On the maximum atomic spin moments of crystals of three elements

PBE calculations in Quantum ESPRESSO give the maximum atomic spin moments shown below for 11 crystals of three elements. Relaxation of the structures was done earlier with PBEsol. The column of mean atomic mass needs no calculation, since the formula fixes it.

```
crystal,max. spin moment of an atom (μB),mean atomic mass (u)
Li2MnO2 (P-3m1),4.2,20
MnFePt6 (P4/mmm),3.8,160
FeNiO2 (C2/m),3.2,37
LaFeO3 (Imma),2.5,49
Mn2PI (R-3m),2.5,67
Co3PdIr (P2/m),2.0,95
MnCrAs2 (Pmc2_1),1.9,64
CoNiPt (P3m1),1.9,104
TaVO4 (P2_1/c),1.4,49
HfMoO4 (P2_1/c),1.1,56
HfVO4 (I-4m2),0.8,49
```

The maximum atomic spin moment and the mean atomic mass show no clear relation in this table. For the 4 entries that contain manganese, the mean maximum atomic spin moment comes to 3.1 μB, compared with 1.8 μB for the rest. The largest maximum atomic spin moment belongs to Li2MnO2 (4.2 μB), the smallest to HfVO4 (0.8 μB).